This table summarizes mean nearest-neighbour distance, heat capacity at 300 K and elastic constant C44 of 7 crystals of space group P3m1, as computed at the PET-OMAD-S level with UPET.

```
crystal	mean nearest-neighbour distance (Å)	isobaric heat capacity at 300 K (J/(K·mol of atoms))	C44 (GPa)
CaGeBH	1.7231	16	60
AlBSbP	2.1488	20	34
Al4AsP3	2.3831	21	33
Ga2BSb3	2.4524	23	27
MgCdS2	2.4679	23	15
Al2GaSb2P	2.5063	23	26
Cd2SeS	2.5526	24	14
```

- Crystals with a larger mean nearest-neighbour distance tend to have a lower elastic constant C44.
- This does not hold for Al2GaSb2P and MgCdS2: Al2GaSb2P has the larger mean nearest-neighbour distance (2.5063 Å against 2.4679 Å), but its elastic constant C44 is higher (26 GPa against 15 GPa).
- Across the set, mean nearest-neighbour distance spans 1.7231 Å (CaGeBH) to 2.5526 Å (Cd2SeS).

No conclusion on whether these crystals can be made follows from the calculations, and some have never been made.